### Results for crystals that contain gallium: Poisson's ratio, volume per atom and minimum direct gap

For 8 crystals that contain gallium, the Poisson's ratio, volume per atom and minimum direct gap were calculated with r2SCAN, using VASP, and are collected in the following table. The mean atomic mass is not a result of the calculations but follows directly from the formula.

```
crystal           Poisson's ratio  mean atomic mass (u)  volume per atom (Å³)  minimum direct gap (eV)
AlGa3O6 (R3)                 0.29                 33.21                   9.4                      4.3
Sc2AlGaN4 (P2/m)             0.25                 30.33                  10.1                      1.5
YGa2InN4 (P2/m)              0.32                 49.90                  11.5                      0.7
GaN (P4_2/mnm)               0.29                 41.87                  12.0                      2.3
AgGaS2 (P3m1)                0.38                 60.43                  18.8                      1.5
GaAl3As4 (P-43m)             0.25                 56.29                  22.8                      1.7
GaInAs2 (P-4m2)              0.26                 83.60                  25.5                      0.3
GaTlTe2 (I4/mcm)             0.26                132.33                  31.8                      0.9
```

The 3 crystals that contain aluminium have a mean Poisson's ratio of 0.26, and the others one of 0.30. No clear relation between the Poisson's ratio and the volume per atom can be seen in this table.